## Calculated change in volume per atom and maximum gap near the Fermi level of point defects in crystals that contain tellurium

The change in volume per atom and maximum gap near the Fermi level of the 9 point defects in crystals that contain tellurium in the following table are calculated values, obtained with r2SCAN as implemented in the unnamed code.

```
crystal       crystal structure                      defect  change in volume (%)  max. gap near the Fermi level (eV)
MgCd2Hg2Te5               I-4m2  Bi-doped, cell of 30 atoms                  0.47                               0.354
InCuTe2                   I-42d                       5% Bi                  0.20                               0.290
Cu2HgSiTe4                I-42m  Cd-doped, cell of 40 atoms                  0.02                               0.387
Mg2Zn2Hg3Te7                 Cm                    4.76% Sb                 -0.17                               0.789
PbTe                  rock salt  Ca-doped, cell of 32 atoms                 -0.21                               1.113
CdPb4Te5                   I4/m  Sb-doped, cell of 40 atoms                 -0.42                               0.229
Ga2TeSe2                 I4_1md   P-doped, cell of 30 atoms                 -0.65                               1.789
Ge2BiSbTe5                   Cm   P-doped, cell of 36 atoms                 -1.53                               0.216
Pb4TeSe3                   Cmmm   S-doped, cell of 32 atoms                 -1.68                               0.576
```

The maximum gap near the Fermi level is largest for P-doped Ga2TeSe2, at 1.789 eV, and smallest for P-doped Ge2BiSbTe5, at 0.216 eV. Across these entries, the change in volume per atom does not follow the maximum gap near the Fermi level in any recognizable way.